Calculated change in volume per atom, distance to the site's neighbours and maximum gap near the Fermi level for point defects in crystals that contain sulfur

The table covers 8 point defects in crystals that contain sulfur. Its columns give the change in volume per atom, distance to the site's neighbours and maximum gap near the Fermi level, computed with r2SCAN in GPAW.

<table>
<tr><th>crystal</th><th>crystal structure</th><th>defect</th><th>change in volume (%)</th><th>mean distance to neighbours (Å)</th><th>max. gap near the Fermi level (eV)</th></tr>
<tr><td>K2S</td><td>antifluorite</td><td>Bi-doped, cell of 24 atoms</td><td>5.47</td><td>3.4691</td><td>1.417</td></tr>
<tr><td>NaLi3S2</td><td>Fd-3m</td><td>Sr-doped, cell of 24 atoms</td><td>6.72</td><td>3.1550</td><td>3.620</td></tr>
<tr><td>KCrS2</td><td>R-3m</td><td>14.3% Sr</td><td>0.36</td><td>3.0100</td><td>1.626</td></tr>
<tr><td>Mg2Pb4SeS5</td><td>P3m1</td><td>Sb-doped, cell of 36 atoms</td><td>-0.86</td><td>2.8771</td><td>0.233</td></tr>
<tr><td>Cu2ZnSnS4</td><td>I-4</td><td>25% Cl</td><td>4.94</td><td>2.6251</td><td>1.391</td></tr>
<tr><td>NaAlTeS</td><td>Pmm2</td><td>Sb-doped, cell of 32 atoms</td><td>-0.09</td><td>2.6231</td><td>0.445</td></tr>
<tr><td>Cd4Se3S</td><td>P-43m</td><td>Ga-doped, cell of 32 atoms</td><td>-0.21</td><td>2.4472</td><td>1.014</td></tr>
<tr><td>ZnHgTeS</td><td>R3m</td><td>Al-doped, cell of 28 atoms</td><td>-0.60</td><td>2.3938</td><td>0.265</td></tr>
</table>

Sr-doped NaLi3S2 has the largest maximum gap near the Fermi level in the table, at 3.620 eV. Sb-doped Mg2Pb4SeS5 has the smallest maximum gap near the Fermi level, at 0.233 eV. Compare the change in volume per atom with the maximum gap near the Fermi level. In most cases the crystal whose change in volume per atom is larger also has the larger maximum gap near the Fermi level. Compare Bi-doped K2S and KCrS2 with 14.3% Sr. Bi-doped K2S has the larger change in volume per atom, 5.47 % against 0.36 %. But its maximum gap near the Fermi level, 1.417 eV, is smaller than the 1.626 eV of KCrS2 with 14.3% Sr.